# Point defects in crystals that contain tin: distance to the site's neighbours and change in volume per atom

Below are the distance to the site's neighbours and change in volume per atom of 11 point defects in crystals that contain tin, all calculated in UPET at the PET-OMat-S level.

| crystal | crystal structure | defect | mean distance to neighbours (Å) | change in volume (%) |
|---|---|---|---|---|
| SnO2 | P3_121 | 16.7% Ga | 1.89 | -14.222 |
| Ge5Sn3 | P-43m | 16.7% C | 2.18 | -8.975 |
| Si5GeSn2 | R3m | B-doped, cell of 32 atoms | 2.23 | -2.805 |
| GeSn3C2 | P6_3mc | 5.56% Ga | 2.14 | -2.207 |
| Si2Ge5Sn | P3m1 | Ga-doped, cell of 32 atoms | 2.43 | -1.598 |
| Si2GeSnC2 | P3m1 | Ga-doped, cell of 24 atoms | 2.35 | -0.462 |
| Zn2Sn2Sb3As | C2 | Bi-doped, cell of 32 atoms | 2.86 | 0.629 |
| Si4Ge3Sn3 | Imm2 | 12.5% Ga | 2.57 | 0.733 |
| Ni3Sn2S2 | R-3m | Se-doped, cell of 28 atoms | 2.32 | 0.746 |
| Ge3SnO8 | Cmmm | F-doped, cell of 24 atoms | 2.13 | 2.652 |
| GeSnO4 | Cmmm | In-doped, cell of 24 atoms | 2.15 | 4.775 |

These data show no clear trend of distance to the site's neighbours with change in volume per atom. Bi-doped Zn2Sn2Sb3As has the largest distance to the site's neighbours in the table, 2.86 Å, and SnO2 with 16.7% Ga the smallest, 1.89 Å.